### Calculated effective hole mass, effective electron mass, density and mean nearest-neighbour distance of crystals that contain selenium

For 10 crystals that contain selenium, the effective hole mass, effective electron mass, density and mean nearest-neighbour distance listed here were obtained from calculations with PBE+D3(BJ), carried out in VASP 6.6.1.

```
crystal             hole mass (mₑ)  electron mass (mₑ)  density (g/cm³)  mean nearest-neighbour distance (Å)
In2TeSe (Cm)                  0.20                0.13              5.6                               2.7255
Sc2SbAsTe2Se4 (Pm)            0.19                0.55              5.7                               2.7235
GaIn5Se6 (Cm)                 0.11                0.07              5.4                               2.6117
Sn5Se3S7 (Cm)                 0.52                0.33              5.0                               2.6095
ZrHfSe2S2 (P3m1)              0.33                0.50              5.9                               2.5885
ZrHf3Se2S6 (Pm)               0.40                0.47              6.1                               2.5562
MgCd3Se2S2 (Amm2)             0.31                0.13              4.6                               2.5253
Ga3In3Se4S2 (Cm)              0.19                0.11              5.0                               2.5071
Si2Se3S (Cm)                  1.36                0.67              3.4                               2.2214
SiSeS (Pbam)                  1.25                0.77              3.0                               2.1943
```

At the upper end of the range in effective hole mass stands Si2Se3S, with 1.36 mₑ. At the lower end stands GaIn5Se6, with 0.11 mₑ. The effective electron mass generally increases with the effective hole mass. Where the effective hole mass is larger, the effective electron mass is for the most part larger too. The tendency does not hold for Sn5Se3S7 and Sc2SbAsTe2Se4. With an effective hole mass of 0.52 mₑ, Sn5Se3S7 lies above Sc2SbAsTe2Se4 at 0.19 mₑ, yet the effective electron mass of Sn5Se3S7 is smaller, with 0.33 mₑ against 0.55 mₑ. Averaged over the 3 crystals that contain indium, the effective hole mass amounts to 0.17 mₑ. For the others, the average is 0.62 mₑ.